We calculated the mean nearest-neighbour distance and density of 12 crystals that contain aluminium with PW91, using VASP 6.6.1. The results are shown in the table below. Unlike the other columns, the mean atomic mass needs no calculation of this kind. We can work it out from the formula alone. As a rule, PW91 gives slightly larger volumes than measurement does, which makes the densities slightly too low.

| crystal | structure | mean nearest-neighbour distance (Å) | mean atomic mass (u) | density (g/cm³) |
|---|---|---|---|---|
| SrAl2B2O7 | R32 | 1.5568 | 23 | 2.67 |
| ScAlO3 | C2/c | 1.9238 | 24 | 4.11 |
| ScAlN2 | P-4m2 | 1.9805 | 25 | 3.30 |
| Sc2AlGaO6 | P-6m2 | 1.9570 | 28 | 4.28 |
| AlGa2InO6 | R3 | 1.9490 | 38 | 6.02 |
| NaAlGe | P4/nmm | 2.8055 | 41 | 3.12 |
| Al4CuRu | P4/nmm | 2.5228 | 45 | 4.54 |
| KAlGe | P4/nmm | 2.8866 | 46 | 2.92 |
| SrAl2B2Se7 | R32 | 2.1380 | 60 | 3.11 |
| Nb3Al | Pm-3n | 2.6742 | 76 | 7.24 |
| AlRu3 | Fm-3m | 2.6351 | 83 | 9.73 |
| AlAg3 | Fm-3m | 2.8184 | 88 | 8.44 |

As a rule, crystals with a larger mean nearest-neighbour distance also have a higher mean atomic mass, though the rule does not hold in every case. NaAlGe does not follow this pattern. Its mean nearest-neighbour distance of 2.8055 Å is larger than the 2.1380 Å of SrAl2B2Se7, yet its mean atomic mass, 41 u, is lower than that of SrAl2B2Se7 (60 u). For NaAlGe the mean nearest-neighbour distance is 2.8055 Å, and for AlAg3 it is 2.8184 Å, which is very close. The mean atomic mass of the two is not close at all: 41 u compared with 88 u. Among these crystals, the mean nearest-neighbour distance is largest for KAlGe, where it reaches 2.8866 Å. It is smallest for SrAl2B2O7, at 1.5568 Å.